# Results for crystals of space group Cm: estimated Vickers hardness, transverse speed of sound and volume per atom

For 16 crystals of space group Cm, the table reports the estimated Vickers hardness, transverse speed of sound and volume per atom as calculated with PET-OMat-S+D3(BJ) in UPET. The formula of each crystal fixes its mean atomic mass, so this column is not a calculated result.

```
crystal        mean atomic mass (u)  estimated Vickers hardness (GPa)  transverse speed of sound (km/s)  volume per atom (Å³)
Al2Ga2InN5                    37.83                                15                             4.290                11.788
AlGa3In2N6                    45.82                                13                             3.756                12.628
Al4B3P7                       25.51                                10                             5.123                16.058
Al5As4P                       46.56                                 6                             3.402                22.233
Ga5As4P                       67.93                                 6                             2.813                22.362
AlGa2In2AsP4                  59.49                                 6                             2.973                22.636
Ga3SbAsP                      72.80                                 6                             2.700                23.769
Al5Ga3Sb3As5                  67.75                                 5                             2.772                25.093
GaIn4AsP4                     72.78                                 5                             2.581                24.926
Ga3InSbAs3                    83.81                                 5                             2.425                25.682
Al2In4As3P3                   69.24                                 5                             2.608                25.009
Al2GaInSbAsP2                 62.14                                 4                             2.537                24.073
Al2InSb2As                    81.20                                 4                             2.370                28.583
In5As4P                       90.48                                 4                             2.212                27.954
GaIn5As6                      91.11                                 4                             2.188                27.594
In4BSb3As2                    98.52                                 4                             2.091                28.403
```

The mean atomic mass and the transverse speed of sound mostly run in opposite directions: a higher mean atomic mass usually comes with a lower transverse speed of sound. One exception involves Ga3SbAsP and Al2GaInSbAsP2. The mean atomic mass of Ga3SbAsP (72.80 u) exceeds that of Al2GaInSbAsP2 (62.14 u), while its transverse speed of sound (2.700 km/s) is higher than that of Al2GaInSbAsP2 (2.537 km/s). In the series Al5As4P 3.402 km/s, Ga5As4P 2.813 km/s, In5As4P 2.212 km/s, one element moves down its group of the periodic table, and the transverse speed of sound falls at each step.